The table lists density of states near the Fermi level and Fermi velocity for 13 crystals of the NiAs type, calculated with PW91 in FLEUR MaX-R8.1. Structures were relaxed beforehand with PBEsol. Mean atomic mass is not a calculated result. It follows from the formula.

<table>
<tr><th>crystal</th><th>DOS within 0.2 eV of the Fermi level (states/eV per atom)</th><th>mean atomic mass (u)</th><th>mean Fermi velocity (×10⁵ m/s)</th></tr>
<tr><td>SmY</td><td>3.92</td><td>119.63</td><td>0.769</td></tr>
<tr><td>MoN</td><td>0.46</td><td>54.98</td><td>6.972</td></tr>
<tr><td>PdTe</td><td>0.50</td><td>117.01</td><td>5.860</td></tr>
<tr><td>PtSb</td><td>0.46</td><td>158.42</td><td>7.587</td></tr>
<tr><td>ScTe</td><td>0.78</td><td>86.28</td><td>3.188</td></tr>
<tr><td>NbN</td><td>0.20</td><td>53.46</td><td>4.700</td></tr>
<tr><td>NiSi</td><td>0.42</td><td>43.39</td><td>7.240</td></tr>
<tr><td>PdSb</td><td>0.46</td><td>114.09</td><td>7.675</td></tr>
<tr><td>NiBi</td><td>0.62</td><td>133.84</td><td>6.320</td></tr>
<tr><td>GaP</td><td>0.36</td><td>50.35</td><td>7.421</td></tr>
<tr><td>SiGe</td><td>0.37</td><td>50.36</td><td>11.051</td></tr>
<tr><td>CoGe</td><td>0.55</td><td>65.78</td><td>5.037</td></tr>
<tr><td>RhTe</td><td>0.61</td><td>115.25</td><td>5.140</td></tr>
</table>

Density of states near the Fermi level spans from 0.20 states/eV per atom for NbN to 3.92 states/eV per atom for SmY. Mean atomic mass tends to be higher where density of states near the Fermi level is higher. ScTe and PtSb go against this: ScTe has the higher density of states near the Fermi level (0.78 states/eV per atom against 0.46 states/eV per atom) but the lower mean atomic mass (86.28 u against 158.42 u).